# Effective hole mass, formation energy and effective electron mass for crystals of space group R-3m

The table below gives the effective hole mass, formation energy and effective electron mass of 6 crystals of space group R-3m, which I calculated with r2SCAN in the unnamed code. The mean atomic mass needs no calculation. I derived it from the formula of each crystal.

| crystal | hole mass (mₑ) | mean atomic mass (u) | formation energy (eV/atom) | electron mass (mₑ) |
|---|---|---|---|---|
| CdPbSe2 | 0.404 | 119.4 | -0.6627 | 0.19 |
| Si3Ge3N8 | 0.645 | 29.6 | -0.5132 | 0.33 |
| Ge3Sn3N8 | 0.697 | 49.0 | 0.0691 | 0.16 |
| BaHgSe2 | 0.762 | 124.0 | -1.2596 | 0.36 |
| Ca3LiMgB3N6 | 0.814 | 19.1 | -1.2416 | 0.41 |
| ScSiO | 0.864 | 29.7 | -2.2452 | 0.78 |

Crystals with a higher formation energy mostly have a smaller effective electron mass. Si3Ge3N8 and CdPbSe2 go against this: Si3Ge3N8 has the higher formation energy of the two (-0.5132 eV/atom against -0.6627 eV/atom), yet its effective electron mass is larger (0.33 mₑ against 0.19 mₑ). The formation energy ranges from -2.2452 eV/atom for ScSiO to 0.0691 eV/atom for Ge3Sn3N8. Among the 3 entries that contain nitrogen, the formation energy averages -0.5619 eV/atom. The remaining crystals average -1.3892 eV/atom.